# Calculated change in volume per atom, distance to the site's neighbours and maximum gap near the Fermi level for antimony-doped crystals

Let's start with the table. It holds the change in volume per atom, distance to the site's neighbours and maximum gap near the Fermi level of 10 antimony-doped crystals, all computed with r2SCAN in VASP 6.6.1.

```
crystal    crystal structure                      defect  change in volume (%)  mean distance to neighbours (Å)  max. gap near the Fermi level (eV)
Zn4GeSnO8              F-43m  Sb-doped, cell of 28 atoms                  6.66                             2.24                                 0.8
Si3Ge3N8                 P-6  Sb-doped, cell of 28 atoms                  4.25                             2.03                                 1.9
SiGe2SnO8               Imm2  Sb-doped, cell of 36 atoms                  3.54                             2.04                                 1.9
CoAsS                  P2_13  Sb-doped, cell of 24 atoms                  2.01                             2.43                                 1.0
AlGa4As4P                R3m  Sb-doped, cell of 30 atoms                  1.67                             2.58                                 1.0
HfSn3O8                 Cmmm  Sb-doped, cell of 24 atoms                  1.29                             2.09                                 1.9
HfSnO4                  Cmmm  Sb-doped, cell of 24 atoms                  0.94                             2.10                                 2.1
HfSn3S8                 R-3m  Sb-doped, cell of 24 atoms                  0.50                             2.62                                 0.2
Si7Sn                  I-42m  Sb-doped, cell of 32 atoms                 -0.21                             2.61                                 0.5
Pb5Se4S                 R-3m  Sb-doped, cell of 30 atoms                 -0.67                             2.94                                 0.5
```

If you scan the maximum gap near the Fermi level column, the top value belongs to Sb-doped HfSnO4 with 2.1 eV and the bottom value to Sb-doped HfSn3S8 with 0.2 eV. If you sort by distance to the site's neighbours, the maximum gap near the Fermi level tends to drop as you go along. It is a tendency, not a strict rule. Not every pair fits. For Sb-doped HfSnO4 the distance to the site's neighbours is 2.10 Å and for Sb-doped Si3Ge3N8 it is 2.03 Å, so Sb-doped HfSnO4 is ahead there. Its maximum gap near the Fermi level, however, is larger: 2.1 eV for Sb-doped HfSnO4, 1.9 eV for Sb-doped Si3Ge3N8. For the 3 crystals that contain sulfur, the maximum gap near the Fermi level averages 0.6 eV, compared with 1.4 eV for the remaining ones.